## A table of densities of states near the Fermi level for crystals that contain indium

Below you will find 13 crystals that contain indium. Their densities of states near the Fermi level were calculated with LDA, and Elk 10.4.9 was the program used. One detail to keep in mind is that the crystal structures were relaxed with r2SCAN before these calculations were made. Strictly speaking, the mean atomic mass is not a result of these calculations but a value that follows from the formula.

| crystal | mean atomic mass (u) | DOS within 0.2 eV of the Fermi level (states/eV per atom) |
|---|---|---|
| Lu3InC (Pm-3m) | 130 | 0.15 |
| InCu4Au (F-43m) | 94 | 0.36 |
| InCu4Ag (F-43m) | 79 | 0.36 |
| In2BiAs (P-4m2) | 128 | 0.44 |
| In3Ni2Pd (Cmmm) | 95 | 0.50 |
| GaInP2 (R-3m) | 62 | 0.55 |
| GaInAs2 (R-3m) | 84 | 0.55 |
| InAs (rock salt) | 95 | 0.59 |
| Sc3InO (Pm-3m) | 53 | 0.67 |
| Ca3In (Fm-3m) | 59 | 0.71 |
| In2Bi (antifluorite) | 146 | 0.75 |
| In2Ni3Au (P6/mmm) | 100 | 0.80 |
| InIr3 (Cu3Au type) | 173 | 1.06 |

Looking down the column, InIr3 has the highest density of states near the Fermi level in the table (1.06 states/eV per atom), while Lu3InC has the lowest (0.15 states/eV per atom). Comparing mean atomic mass and density of states near the Fermi level in this table, no clear relation between the two appears.